# Calculated mean nearest-neighbour distance and formation energy of crystals that contain aluminium

For 6 crystals that contain aluminium, the mean nearest-neighbour distance and formation energy were calculated with LDA. The calculations were run in SIESTA 5.4.2, and the results are collected in the table below.

```
crystal       structure  mean nearest-neighbour distance (Å)  formation energy (eV/atom)
AlGe2SbTe5         P3m1                                 2.89                      −0.185
Nb3Al5           P4/mmm                                 2.76                      −0.317
Al4Ga4Sb5As3       P3m1                                 2.53                      −0.206
LiAlSe2           I-42d                                 2.41                      −1.123
Ti3Al2Mo3C4       P-3m1                                 2.20                      −0.621
SrZrAl2O6         I-42m                                 1.96                      −3.563
```

In general, the mean nearest-neighbour distance rises with the formation energy, though not in every case. The tendency does not hold for Al4Ga4Sb5As3 and Nb3Al5: Al4Ga4Sb5As3 has the higher formation energy, −0.206 eV/atom against −0.317 eV/atom, but a smaller mean nearest-neighbour distance, 2.53 Å against 2.76 Å.